We start from a table of 17 point defects in crystals that contain phosphorus. For each one it gives the defect formation energy, maximum gap near the Fermi level and maximum shift of a host atom, as calculated with PBEsol in the unnamed plane-wave code.

\begin{tabular}{lrrrrr}
\hline
crystal & crystal structure & defect & defect formation energy (eV) & max. gap near the Fermi level (eV) & max. shift of a host atom (Å) \\
\hline
Al2AsP & Cm & Al vacancy (site 2 of 6), cell of 47 atoms & 4.318 & 0.977 & 0.34 \\
K4ZnP2 & R-3m & K vacancy (10-fold site), +1\% biaxial strain in the (0001) plane, cell of 27 atoms & 1.760 & 0.948 & 0.41 \\
Al4As3P & Amm2 & As interstitial, cell of 65 atoms & 3.102 & 0.780 & 1.11 \\
Ga4SbAsP2 & I-4 & Ga-on-As antisite, cell of 40 atoms & 1.855 & 0.483 & 0.15 \\
GaIn3P4 & Cm & P vacancy (site 2 of 4), cell of 31 atoms & 2.390 & 0.806 & 0.42 \\
AlGaPN & R3m & Al-on-P antisite, cell of 28 atoms & 1.624 & 0.434 & 0.59 \\
Al4GaInAs2P4 & C2 & Al-on-Ga antisite, cell of 48 atoms & -0.335 & 1.344 & 0.01 \\
B6PN5 & P31m & O interstitial, cell of 37 atoms & 3.334 & 2.311 & 0.60 \\
GaP & zinc blende & P-on-Ga antisite, cell of 32 atoms & 1.920 & 0.514 & 0.04 \\
Li3PSe2S2 & C2 & Se vacancy, cell of 31 atoms & 1.217 & 1.951 & 1.05 \\
Al4AsP3 & Amm2 & Cu interstitial, cell of 33 atoms & 1.587 & 1.113 & 0.07 \\
Cd2AsP3 & C2 & P interstitial, cell of 25 atoms & 1.696 & 0.380 & 1.76 \\
Al2In3As2P3 & R3m & Al-on-In antisite (site 1 of 3), cell of 30 atoms & -0.656 & 0.687 & 0.16 \\
BeSnAsP & Cc & As vacancy, cell of 31 atoms & 1.934 & 0.357 & 0.40 \\
Ga2AsP & P-4m2 & As-on-Ga antisite, cell of 32 atoms & 2.241 & 0.212 & 0.19 \\
AlP & wurtzite & O interstitial, cell of 49 atoms & -1.827 & 1.638 & 0.43 \\
Al2Ga4P5N & C2 & Al interstitial, cell of 37 atoms & 2.471 & 0.505 & 0.37 \\
\hline
\end{tabular}

The largest maximum gap near the Fermi level in the table is that of the O interstitial in B6PN5, at 2.311 eV. At the other end stands the As-on-Ga antisite in Ga2AsP, with 0.212 eV. In this table, the defect formation energy and the maximum gap near the Fermi level show no clear relation. The defect energies assume that atoms are exchanged with the pure elements, and the defects carry no charge.